# Table of density of states near the Fermi level and work function for films with (110) faces

The following table contains the density of states near the Fermi level and work function of 16 films with (110) faces. These values were obtained by calculation with rSCAN, run in GPAW 26.7.0. These calculations were based on structures that had earlier been relaxed with PBEsol.

```
crystal	crystal structure	film	DOS within 0.2 eV of the Fermi level (states/eV per atom)	work function (eV)
Ta2Au(110)	–	14 Å, Au at the surface	0.943	4.34
MoSiGe(110)	I4mm	11.5 Å	0.459	4.23
BaGe5(110)	Imma	8.4 Å	0.312	4.13
NiMo(110)	P4/mmm	7.4 Å	1.016	4.42
WSiGe(110)	I4mm	11.5 Å	0.555	4.38
Li2AlAg(110)	F-43m	11.0 Å	0.363	3.93
TiC(110)	rock salt	9.1 Å	0.334	3.93
InP(110)	rock salt	7.7 Å	0.277	4.95
Au(110)	–	9 Å, Au at the surface	0.299	5.05
AgAu2(110)	–	9 Å, Ag at the surface	0.309	4.29
NbRh(110)	–	8 Å, Rh at the surface	1.102	4.49
Hf(110)	fcc	14.0 Å	1.201	3.39
Ta(110)	–	14 Å, Ta at the surface	1.180	4.92
AlWAs(110)	I4mm	11.6 Å	0.495	4.09
Fe2CoPt(110)	Pmmm	4.2 Å	0.769	4.91
Ba3Sr(110)	Fm-3m	13.7 Å	1.377	2.58
```

- Within this table, the density of states near the Fermi level showed no consistent dependence on the work function.
- The highest density of states near the Fermi level in the table was that of Ba3Sr(110) (1.377 states/eV per atom), and the lowest was that of InP(110) (0.277 states/eV per atom).
- The crystals InP(110) and Fe2CoPt(110) had nearly the same work function (4.95 eV and 4.91 eV) but clearly different values of density of states near the Fermi level (0.277 states/eV per atom and 0.769 states/eV per atom).